The values in this table are layer spacing and energy above the bulk for 16 sheets that contain selenium, calculated in VASP 6.6.1 at the rev-vdW-DF2 level.

\begin{tabular}{lrrr}
\hline
crystal & form & layer spacing (Å) & energy above the bulk (J/m²) \\
\hline
Hf3Se5S & 2 layers & 6.143 & 0.3 \\
W2MoSe2S4 & 2 layers & 6.316 & 0.4 \\
ZrTaSe2S2 & 3 layers & 6.026 & 0.4 \\
CuSe & 3 layers & 5.410 & 0.6 \\
SnSb2Te2Se2 & 2 layers & 13.765 & 0.5 \\
Mo4Se7S & 2 layers & 6.477 & 0.4 \\
SnPbSe3 & 3 layers & 9.743 & 0.4 \\
W3MoSeS7 & 2 layers & 6.262 & 0.4 \\
ScInSe3 & 3 layers & 9.752 & 0.5 \\
Ga2SeS & 3 layers & 7.912 & 0.3 \\
ZrHfSe4 & 2 layers & 6.160 & 0.4 \\
In2TeSe & 3 layers & 8.576 & 0.3 \\
Ga4TeSeS2 & 2 layers & 8.024 & 0.3 \\
NbSe2 & 3 layers & 6.265 & 0.4 \\
ZrHfTe2Se2 & 2 layers & 6.537 & 0.3 \\
Ga4Se3S & 2 layers & 7.951 & 0.3 \\
\hline
\end{tabular}

- Looking at the layer spacing, the range runs from 5.410 Å for CuSe up to 13.765 Å for SnSb2Te2Se2.
- I could not see any consistent connection between the layer spacings and the energies above the bulk in this set.
- The 4 crystals that contain tellurium have a mean layer spacing of 9.226 Å, while the rest average 7.035 Å.